# Films with (100) faces that contain nitrogen and their ionisation energy, electron affinity, surface energy and band gap

For 17 films with (100) faces that contain nitrogen, this entry gives ionisation energy, electron affinity, surface energy and band gap as obtained from PBEsol calculations in the unnamed code.

| crystal | crystal structure | film | ionisation energy (eV) | electron affinity (eV) | surface energy (J/m²) | band gap (eV) |
|---|---|---|---|---|---|---|
| YAl4N5(100) | C2/m | 13.0 Å | 5.266 | 5.1 | 2.642 | 0.2 |
| MgGa2SiN4(100) | I-42m | 11.4 Å | 5.963 | 5.8 | 3.301 | 0.2 |
| AlIn2BN4(100) | I-4 | 11.4 Å | 5.085 | 4.7 | 2.400 | 0.4 |
| Ga5AsP3N(100) | Imm2 | 7.5 Å | 4.946 | 4.5 | 0.776 | 0.4 |
| Al2GaInN4(100) | I-4 | 9.1 Å | 4.786 | 4.3 | 2.621 | 0.5 |
| NaScZn4N4(100) | P2/m | 11.5 Å | 3.682 | 2.9 | 0.765 | 0.8 |
| YSc2InN4(100) | I-4m2 | 6.9 Å | 3.763 | 2.9 | 1.080 | 0.9 |
| Mg2SiSnN4(100) | I-4 | 4.7 Å | 4.437 | 3.6 | 1.594 | 0.9 |
| Sc2GaN3(100) | Cmc2_1 | 5.4 Å | 3.163 | 2.1 | 1.589 | 1.0 |
| Mg2SbN3(100) | Cmc2_1 | 5.1 Å | 4.724 | 3.4 | 1.350 | 1.3 |
| AlGa2N3(100) | Imm2 | 4.7 Å | 5.476 | 4.1 | 2.193 | 1.4 |
| MgGeN2(100) | Pna2_1 | 8.3 Å | 4.912 | 3.5 | 1.736 | 1.4 |
| Sc4AlN5(100) | I4/m | 3.5 Å | 3.886 | 2.4 | 1.792 | 1.5 |
| Zn2GaNO2(100) | Cmc2_1 | 4.8 Å | 5.552 | 3.8 | 0.925 | 1.7 |
| ZnAlNO(100) | Pca2_1 | 11.0 Å | 5.628 | 3.9 | 1.630 | 1.7 |
| Hf2N2O(100) | C2/m | 17.8 Å | 4.877 | 3.0 | 1.740 | 1.9 |
| GaAlN2(100) | P-4m2 | 11.0 Å | 5.683 | 3.7 | 2.176 | 2.0 |

The electron affinity and the ionisation energy mostly rise together in this table. Compared with GaAlN2(100), AlIn2BN4(100) has a larger electron affinity, 4.7 eV against 3.7 eV. Even so, its ionisation energy of 5.085 eV is lower than that of GaAlN2(100), 5.683 eV. MgGa2SiN4(100) shows the largest electron affinity in the table (5.8 eV), while Sc2GaN3(100) shows the smallest (2.1 eV). Split by whether they contain scandium, the crystals give mean electron affinities of 2.6 eV for the 4 that do and 4.1 eV for the others.